# Mean nearest-neighbour distance and density of crystals that contain zirconium

I ran r2SCAN calculations in VASP for 8 crystals that contain zirconium. The table gives their mean nearest-neighbour distance and density. Mean atomic mass needs no calculation here. The formula alone gives it.

| crystal | mean nearest-neighbour distance (Å) | density (g/cm³) | mean atomic mass (u) |
|---|---|---|---|
| Zr3Hf3AlGe (R-3) | 2.8006 | 9.198 | 113.6 |
| ZrHfNi8As4 (Cmmm) | 2.3973 | 9.419 | 74.2 |
| ZrCo2Si2 (I4/mmm) | 2.3568 | 6.632 | 53.1 |
| Zr3HfNb4N8 (P-6m2) | 2.2273 | 8.641 | 58.5 |
| Zr2HfW3N6 (P3) | 2.0981 | 11.822 | 83.0 |
| ZrHfSn2O6 (P4mm) | 2.0898 | 7.034 | 60.3 |
| ZrH (P4_2/mmc) | 2.0445 | 5.847 | 46.1 |
| ZrSi3O8 (P3m1) | 1.6350 | 2.122 | 25.3 |

Zr2HfW3N6 comes out with the highest density, 11.822 g/cm³. At the other end is ZrSi3O8, with 2.122 g/cm³. Crystals with a higher density mostly have a higher mean atomic mass as well. It is a tendency, not a strict rule. Compare ZrHfNi8As4 with Zr3Hf3AlGe. ZrHfNi8As4 has the higher density of the two, 9.419 g/cm³ against 9.198 g/cm³. Its mean atomic mass is still lower, 74.2 u against 113.6 u. The 5 crystals that contain hafnium have a mean density of 9.223 g/cm³. The others average 4.867 g/cm³.